Using VASP 6.6.1 and PBEsol, the effective hole mass and mean nearest-neighbour distance were calculated for 7 crystals that contain gold, as listed in the table below.

| crystal | hole mass (mₑ) | mean nearest-neighbour distance (Å) |
|---|---|---|
| KNa4AuSb2 (R-3m) | 0.3 | 3.02 |
| La2CuAuSe4 (Pma2) | 0.9 | 2.60 |
| Cu5AuI6 (P3m1) | 0.4 | 2.58 |
| AlAuS2 (R-3m) | 0.6 | 2.31 |
| Cs2CuAuO2 (C2/m) | 0.6 | 2.25 |
| KAuO2 (P2_1/c) | 1.4 | 2.15 |
| AlAuO2 (P6_3/mmc) | 1.4 | 1.97 |

A larger mean nearest-neighbour distance tends to come with a smaller effective hole mass in this table. La2CuAuSe4 does not fit this tendency. Its mean nearest-neighbour distance is larger than that of AlAuS2 (2.60 Å against 2.31 Å), yet its effective hole mass is larger (0.9 mₑ against 0.6 mₑ). Although the mean nearest-neighbour distance is almost the same for La2CuAuSe4 and Cu5AuI6, at 2.60 Å and 2.58 Å, the effective hole mass differs clearly: 0.9 mₑ against 0.4 mₑ.